### Table of change in volume per atom, substitution energy and distance to the site's neighbours for chlorine-doped crystals

The table lists the change in volume per atom, substitution energy and distance to the site's neighbours of 10 chlorine-doped crystals, as calculated with PBE in the unnamed code.

| crystal | crystal structure | defect | change in volume (%) | substitution energy (eV) | mean distance to neighbours (Å) |
|---|---|---|---|---|---|
| ZrB2 | P6/mmm | Cl-doped, cell of 24 atoms | 5.942 | 7.21 | 2.35 |
| Mg4ZnO5 | R-3m | Cl-doped, cell of 40 atoms | 4.975 | 5.33 | 2.41 |
| Hf2W2C3 | R-3m | Cl-doped, cell of 28 atoms | 3.295 | 3.22 | 2.54 |
| TiV3O8 | Cmmm | Cl-doped, cell of 24 atoms | 8.214 | 2.27 | 2.41 |
| Be3CuO4 | Amm2 | Cl-doped, cell of 32 atoms | 5.219 | 1.81 | 2.17 |
| La4Se3S | Pm-3m | Cl-doped, cell of 32 atoms | 0.357 | 0.90 | 3.19 |
| Ga2S3 | Cc | Cl-doped, cell of 30 atoms | 2.173 | 0.59 | 2.37 |
| CdS | P6_3mc | Cl-doped, cell of 48 atoms | 1.354 | 0.33 | 2.82 |
| MnZn2Te3 | Imm2 | Cl-doped, cell of 36 atoms | 0.128 | 0.18 | 2.88 |
| Mo6SnS8 | R-3 | Cl-doped, cell of 30 atoms | 0.721 | −0.23 | 2.46 |

Values of substitution energy extend from −0.23 eV, calculated for Cl-doped Mo6SnS8, up to 7.21 eV, calculated for Cl-doped ZrB2. A general tendency is observed for the change in volume per atom and the substitution energy to rise together. The tendency is not followed by Cl-doped TiV3O8 and Cl-doped Mg4ZnO5. Although the change in volume per atom of Cl-doped TiV3O8 is larger (8.214 % against 4.975 %), its substitution energy is lower than that of Cl-doped Mg4ZnO5 (2.27 eV against 5.33 eV). A mean substitution energy of 0.40 eV is found for the 4 crystals that contain sulfur. The others average 3.34 eV.

All defects are taken as neutral. Their energies are given for atoms exchanged with the pure elements.